Computed values of ionisation energy, band gap and electron affinity, sheets that contain chlorine

Here you find 8 sheets that contain chlorine, each with its ionisation energy, band gap and electron affinity. These numbers come from LDA calculations run in GPAW. Before these calculations, all structures were relaxed with r2SCAN+D3(BJ).

| crystal | form | ionisation energy (eV) | band gap (eV) | electron affinity (eV) |
|---|---|---|---|---|
| YCl3 | single layer | 8.429 | 4.7 | 3.68 |
| CdCl2 | turned 180°, Cl over Cl | 8.187 | 3.7 | 4.44 |
| ScAlCl6 | 2 layers | 8.162 | 3.6 | 4.51 |
| AlClO | 2 layers | 7.993 | 5.7 | 2.26 |
| MgCl2 | 3 layers | 7.877 | 4.1 | 3.79 |
| BeCl2 | 3 layers | 7.761 | 6.1 | 1.71 |
| AlCl3 | 3 layers | 7.611 | 5.2 | 2.36 |
| Cd3Br4Cl2 | 2 layers | 7.546 | 3.1 | 4.45 |

In most cases, the crystal with the larger band gap has the smaller electron affinity. This does not hold for ScAlCl6 and Cd3Br4Cl2. The band gap of ScAlCl6 is larger (3.6 eV against 3.1 eV), but its electron affinity of 4.51 eV is larger than the 4.45 eV of Cd3Br4Cl2.